Crystals of three elements: minimum direct gaps

Here you will find calculated values of the minimum direct gaps for 6 crystals of three elements. The calculations were done with RPBE+D3 in GPAW 26.7.0. Before these calculations, all structures were relaxed with a different method, r2SCAN. Unlike the other columns, the mean atomic mass was not calculated but taken from the formula of each crystal.

| crystal | structure | mean atomic mass (u) | minimum direct gap (eV) |
|---|---|---|---|
| MgSiO3 | R-3 | 20 | 6.508 |
| MgHg4S5 | I-4 | 99 | 0.363 |
| Ga3SbN4 | Cm | 48 | 1.310 |
| GaAgSe2 | I-42d | 84 | 0.495 |
| AlAgSe2 | I-42d | 73 | 1.387 |
| Ga3AlN4 | Cm | 37 | 2.575 |

As a general tendency, the minimum direct gap is smaller where the mean atomic mass is higher. Compare AlAgSe2 with Ga3SbN4. Although AlAgSe2 has the higher mean atomic mass (73 u, against 48 u for Ga3SbN4), its minimum direct gap of 1.387 eV is larger than the 1.310 eV of Ga3SbN4. The largest minimum direct gap in the table belongs to MgSiO3, at 6.508 eV. The smallest belongs to MgHg4S5, at 0.363 eV.